Tin-doped crystals: change in volume per atom, density of states near the Fermi level, distance to the site's neighbours and substitution energy

The data cover 18 tin-doped crystals. Their change in volume per atom, density of states near the Fermi level, distance to the site's neighbours and substitution energy were computed in the unnamed code at the PBEsol level.

\begin{tabular}{lrrrrrr}
\hline
crystal & crystal structure & defect & change in volume (\%) & DOS within 0.4 eV of the Fermi level (states/eV per atom) & mean distance to neighbours (Å) & substitution energy (eV) \\
\hline
La2BiO2 & I4/mmm & Sn-doped, cell of 25 atoms & 0.266 & 0.21 & 3.8926 & 0.637 \\
Th2SbN2 & I4/mmm & Sn-doped, −2\% biaxial strain in the (001) plane, cell of 25 atoms & 0.840 & 0.30 & 3.8174 & 0.731 \\
Y5Si3 & P6\_3/mcm & Sn-doped, cell of 32 atoms & 1.276 & 0.68 & 3.2295 & 0.000 \\
Mg2AlIn & P2/m & Sn-doped, cell of 32 atoms & 1.255 & 0.41 & 3.1810 & -0.451 \\
InHg & R-3m & Sn-doped, +2.4\% biaxial strain in the (0001) plane, cell of 32 atoms & -0.301 & 0.43 & 3.0216 & 0.108 \\
In2Pt & antifluorite & Sn-doped, cell of 24 atoms & 3.260 & 0.37 & 2.9645 & 1.589 \\
Zr3Nb2Ga3 & P6\_3/mcm & Sn-doped, cell of 32 atoms & 1.251 & 0.62 & 2.9349 & 0.016 \\
Ti3In & P6\_3/mmc & Sn-doped, cell of 24 atoms & -0.141 & 1.19 & 2.9097 & -0.792 \\
Al2CuRu & P4/mmm & Sn-doped, cell of 32 atoms & 1.699 & 0.30 & 2.8178 & 1.298 \\
TiSiGe & F222 & Sn-doped, cell of 36 atoms & 1.931 & 0.38 & 2.8028 & 0.943 \\
AlAs & NiAs type & Sn-doped, cell of 36 atoms & 1.900 & 0.22 & 2.7427 & 0.972 \\
TiSe & NiAs type & Sn-doped, cell of 36 atoms & 3.460 & 0.68 & 2.7367 & 4.002 \\
YSi3 & I4/mmm & Sn-doped, cell of 32 atoms & 2.043 & 0.38 & 2.7224 & 0.638 \\
CoSi2 & fluorite & Sn-doped, cell of 24 atoms & 7.067 & 0.23 & 2.6304 & 4.072 \\
TiS & NiAs type & Sn-doped, cell of 36 atoms & 3.305 & 0.62 & 2.6200 & 5.008 \\
LaGa2PtIr & Cmme & Sn-doped, cell of 30 atoms & 1.429 & 0.55 & 2.6063 & 0.559 \\
LaRhSi & P2\_13 & Sn-doped, cell of 24 atoms & 2.457 & 0.48 & 2.5503 & 0.849 \\
LaCoO3 & R-3c & Sn-doped, cell of 40 atoms & 4.376 & 0.47 & 2.0352 & -0.911 \\
\hline
\end{tabular}

A larger distance to the site's neighbours tends to go with a smaller change in volume per atom. The rule does not hold for every pair. Sn-doped In2Pt and Sn-doped LaGa2PtIr form an exception. The distance to the site's neighbours of Sn-doped In2Pt is 2.9645 Å, against 2.6063 Å for Sn-doped LaGa2PtIr. The change in volume per atom of Sn-doped In2Pt is 3.260 %, which is larger than the 1.429 % of Sn-doped LaGa2PtIr. Sn-doped Y5Si3 is a further exception. Its distance to the site's neighbours is larger than that of Sn-doped Ti3In, at 3.2295 Å against 2.9097 Å. Its change in volume per atom is nevertheless larger, at 1.276 % against -0.141 %. The largest distance to the site's neighbours in the table belongs to Sn-doped La2BiO2, at 3.8926 Å. The smallest belongs to Sn-doped LaCoO3, at 2.0352 Å.

Only neutral defects are considered. Their energies assume exchange of atoms with the pure elements.